### Comparison of crystals of three elements by volume per atom and band gap

The 13 crystals of three elements in the table were treated with r2SCAN in VASP 6.6.1, and their volume per atom and band gap are given as calculated.

| crystal | volume per atom (Å³) | band gap (eV) |
|---|---|---|
| Au4SnSb (R3) | 20.83 | 0.00 |
| TaNb2P3 (I4/mmm) | 16.20 | 0.00 |
| Rb2SnCl6 (Fm-3m) | 29.10 | 3.06 |
| Ti2CuSb3 (P-4m2) | 19.79 | 0.00 |
| Hg6TeS5 (P31m) | 27.60 | 0.00 |
| LaAlO3 (R3m) | 13.54 | 3.92 |
| Hf3TiN4 (Imm2) | 11.07 | 0.00 |
| Si3GeC2 (P6_3mc) | 13.07 | 0.00 |
| NaAgCl2 (P3m1) | 21.56 | 2.55 |
| LaAlS3 (cubic perovskite) | 20.24 | 0.31 |
| LaFeGe3 (I4mm) | 18.73 | 0.00 |
| Ga5In3As8 (Cm) | 24.83 | 0.41 |
| Mg2Mn3O8 (C2/m) | 10.05 | 1.80 |

Knowing the volume per atom of a crystal in this set says little about its band gap. No crystal in the table exceeds Rb2SnCl6 in volume per atom, at 29.10 Å³, and none falls below Mg2Mn3O8, at 10.05 Å³.